Listed here are the density, Fermi velocity and band gap of 15 crystals of space group F-43m, as obtained from SCAN calculations run in VASP. Unlike the other columns, the mean atomic mass is taken from the formula, not from the calculations.

| crystal | density (g/cm³) | mean atomic mass (u) | mean Fermi velocity (×10⁵ m/s) | band gap (eV) |
|---|---|---|---|---|
| Li2AlAg | 4.14 | 37.18 | 10.51 | 0.000 |
| ZnFeCoSi | 7.38 | 52.06 | 3.43 | 0.000 |
| Sc2AlAg | 4.83 | 56.19 | 1.63 | 0.000 |
| Li2GaAu | 8.19 | 70.14 | 11.00 | 0.000 |
| Li2AgPb | 7.47 | 82.24 | 10.51 | 0.000 |
| Li2AuSn | 8.36 | 82.39 | 11.06 | 0.000 |
| Ni2AgSn | 9.92 | 85.99 | 6.22 | 0.000 |
| Co2AgSn | 9.50 | 86.11 | 2.88 | 0.000 |
| NiCuPdSn | 10.16 | 86.84 | 7.33 | 0.000 |
| Li2TlAu | 10.04 | 103.81 | 10.87 | 0.000 |
| AgPd2Sn | 10.98 | 109.86 | 9.91 | 0.000 |
| MgAgAuSn | 9.93 | 111.96 | 9.17 | 0.000 |
| MgCdAuSn | 9.19 | 113.10 | 10.44 | 0.000 |
| KGaHg2 | 8.21 | 127.50 | 8.49 | 0.000 |
| AgAu2Sn | 13.78 | 155.13 | 9.74 | 0.000 |

Crystals with a higher mean atomic mass mostly have a higher density as well. Compare KGaHg2 with NiCuPdSn. The mean atomic mass of KGaHg2 is higher (127.50 u against 86.84 u), while its density is lower (8.21 g/cm³ against 10.16 g/cm³), contrary to the tendency.

KGaHg2 has the heavier atoms and still the lower density. The volume per atom explains this fully: 25.79 Å³ for KGaHg2, against 14.19 Å³ for NiCuPdSn. With density given by mean atomic mass over volume per atom, the volume difference wins. Another such case is MgCdAuSn compared with Li2TlAu. The mean atomic mass of MgCdAuSn, 113.10 u, is higher than the 103.81 u found for Li2TlAu, yet the density of MgCdAuSn (9.19 g/cm³) is lower than that of Li2TlAu (10.04 g/cm³). MgCdAuSn is less dense than Li2TlAu even though its atoms are heavier. The reason is that they take up more room, with a volume per atom of 20.44 Å³ against 17.16 Å³, and density is the mean atomic mass divided by the volume per atom. No crystal in the table exceeds the density of AgAu2Sn, which is 13.78 g/cm³, and none falls below that of Li2AlAg, which is 4.14 g/cm³. Averaged over the 8 crystals that contain tin, the density is 10.23 g/cm³. The remaining crystals give a mean of 7.18 g/cm³.